The table lists the minimum direct gaps of 13 crystals of three elements, calculated with G0W0@HSE06 in VASP 6.6.1. All crystal structures had been relaxed with r2SCAN before these calculations. The mean atomic mass was not calculated but followed directly from the formula of each crystal.

```
crystal           minimum direct gap (eV)  mean atomic mass (u)
Pb3Te2Se (P-3m1)                     1.23                 159.3
ZnCd3Te4 (P3m1)                      1.90                 114.1
ZnCd3Se4 (P3m1)                      1.88                  89.8
ZnSnAs2 (P-4m2)                      0.60                  83.5
Al2TeSe4 (I4/m)                      3.14                  71.1
MgWN2 (P6_3/mmc)                     2.56                  59.0
MgHfN2 (P3m1)                        4.69                  57.7
Al3As2N (I-4m2)                      1.35                  40.8
ZnMoO4 (I4_1/a)                      3.78                  37.6
Ge2PN3 (P2_1)                        2.68                  36.4
TeSO6 (R-3)                          3.90                  32.0
MgMoO4 (I4_1/a)                      4.49                  30.7
MgTiN2 (P3m1)                        3.20                  25.0
```

Of the crystals in the table, MgHfN2 had the largest minimum direct gap (4.69 eV) and ZnSnAs2 the smallest minimum direct gap (0.60 eV). On the whole, the minimum direct gap and the mean atomic mass moved in opposite directions: crystals whose minimum direct gap was larger mostly had a lower mean atomic mass. For MgHfN2 and MgTiN2, the relation was reversed: MgHfN2 had the larger minimum direct gap (4.69 eV, compared with 3.20 eV), yet its mean atomic mass (57.7 u) was higher than that of MgTiN2 (25.0 u). Al2TeSe4 and Al3As2N also ran counter to the tendency, in that Al2TeSe4 had a larger minimum direct gap than Al3As2N (3.14 eV and 1.35 eV, respectively) but a mean atomic mass that was higher (71.1 u compared with 40.8 u). A mean minimum direct gap of 4.06 eV was found for the 3 crystals that contain oxygen, against 2.32 eV for the others.